Table of elastic constant C12, elastic constant C44, band gap and formation energy for crystals that contain rubidium

Here you'll find 10 crystals that contain rubidium. For each, the elastic constant C12, elastic constant C44, band gap and formation energy were calculated with PBEsol in the unnamed code. Band gaps from PBEsol tend to be smaller than those found by measurement.

| crystal | structure | C12 (GPa) | C44 (GPa) | band gap (eV) | formation energy (eV/atom) |
|---|---|---|---|---|---|
| RbGaSbH | P3m1 | 21 | 16 | 0.7 | -0.3242 |
| RbGaTe2 | P6_3/mmc | 32 | 13 | 0.0 | -0.4621 |
| RbBiO2 | R-3m | 49 | 33 | 0.8 | -1.2910 |
| Rb3W2Cl9 | P6_3/mmc | 9 | 6 | 1.2 | -1.4062 |
| Rb3Mo2Cl9 | P6_3/mmc | 9 | 4 | 0.6 | -1.4578 |
| Rb3Cr2Cl9 | P6_3/mmc | 9 | 4 | 1.5 | -1.5910 |
| Rb4Br3Cl | Im-3m | 7 | 7 | 4.2 | -1.8586 |
| Rb2AgPdF6 | I4/mmm | 50 | 14 | 0.0 | -1.8849 |
| RbKNb2O6 | P4/mmm | 144 | 99 | 1.5 | -2.5565 |
| RbPF6 | R-3 | 7 | 5 | 7.3 | -2.8570 |

There is a general tendency here: the elastic constant C44 is mostly higher where the elastic constant C12 is higher. Rb3Mo2Cl9 and Rb4Br3Cl go against the trend. With 9 GPa against 7 GPa, Rb3Mo2Cl9 has the higher elastic constant C12, yet its elastic constant C44 of 4 GPa is lower than the 7 GPa of Rb4Br3Cl.